# A look at the distance to the site's neighbours and maximum gap near the Fermi level of point defects in crystals that contain arsenic

I ran LDA calculations in the unnamed code for 9 point defects in crystals that contain arsenic, and the table collects the resulting distance to the site's neighbours and maximum gap near the Fermi level.

```
crystal     crystal structure                      defect  mean distance to neighbours (Å)  max. gap near the Fermi level (eV)
Ga2AsP                    R3m   S-doped, cell of 32 atoms                             2.43                                 0.6
Al2AsP                   P3m1  Be-doped, cell of 48 atoms                             2.23                                 1.1
GaAs                 wurtzite  Pb-doped, cell of 48 atoms                             2.69                                 0.2
PdAsP                      Cc                    8.33% Ag                             2.45                                 0.3
InAs              zinc blende  Se-doped, cell of 32 atoms                             2.64                                 0.4
PdAs2                    C2/c  Pt-doped, cell of 54 atoms                             2.41                                 0.4
AlGaInAs3                  Cm  Mg-doped, cell of 36 atoms                             2.54                                 0.5
Al2Ga2As3P                R3m  Zn-doped, cell of 32 atoms                             2.38                                 1.0
GaAlAs2                 P-4m2   C-doped, cell of 32 atoms                             1.99                                 1.0
```

I see a general tendency for the distance to the site's neighbours to be smaller when the maximum gap near the Fermi level is larger. It is a tendency, not a law. The rule does not hold for Se-doped InAs compared with PdAsP with 8.33% Ag. Its maximum gap near the Fermi level is larger (0.4 eV versus 0.3 eV), but its distance to the site's neighbours is larger (2.64 Å versus 2.45 Å). If I separate the 4 crystals that contain aluminium from the others, their mean maximum gap near the Fermi level comes to 0.9 eV, compared with 0.4 eV.